## A table of point defects in crystals that contain selenium with their distance to the site's neighbours and maximum atomic spin moment

The values in the table were not taken from experiment but calculated with r2SCAN in VASP 6.6.1: they gave the distance to the site's neighbours and maximum atomic spin moment of 11 point defects in crystals that contain selenium.

\begin{tabular}{lrrrr}
\hline
crystal & crystal structure & defect & mean distance to neighbours (Å) & max. spin moment of an atom (μB) \\
\hline
Rb2TeSe4 & C2/m & 16.7\% Nb & 2.5144 & 0.8 \\
Cd2TeSe & Pmn2\_1 & 12.5\% Bi & 2.8690 & 0.3 \\
MgSe & R3m & I-doped, cell of 24 atoms & 3.0551 & 0.0 \\
MgCr5Se8 & F-43m & Cl-doped, cell of 28 atoms & 2.5829 & 3.9 \\
Mg3Se2S & I-4m2 & 10\% Sb & 2.7717 & 0.3 \\
GaCuSe2 & I-42d & Ru-doped, cell of 32 atoms & 2.4009 & 0.8 \\
VAgSeO & Pmm2 & 25\% N & 1.8431 & 1.9 \\
MoSeS & – & 8.33\% Bi, sheet & 2.7537 & 0.4 \\
Cr2Se3 & R-3 & 12.5\% Co & 2.4757 & 3.2 \\
MgSe2 & Pa-3 & I-doped, cell of 24 atoms & 2.8646 & 0.4 \\
MnSe2O6 & P2\_1/c & 25\% Sb & 1.9345 & 2.8 \\
\hline
\end{tabular}

- The table showed a tendency for the distance to the site's neighbours to be smaller in crystals whose maximum atomic spin moment was larger.
- For Cl-doped MgCr5Se8 compared with Ru-doped GaCuSe2, the tendency was reversed. The maximum atomic spin moment was 3.9 μB against 0.8 μB, while the distance to the site's neighbours was 2.5829 Å against 2.4009 Å, so Cl-doped MgCr5Se8 had the larger maximum atomic spin moment and still the larger distance to the site's neighbours.
- At one end of the range stood Cl-doped MgCr5Se8, with a maximum atomic spin moment of 3.9 μB, the largest maximum atomic spin moment in the table. At the other end stood I-doped MgSe, with 0.0 μB.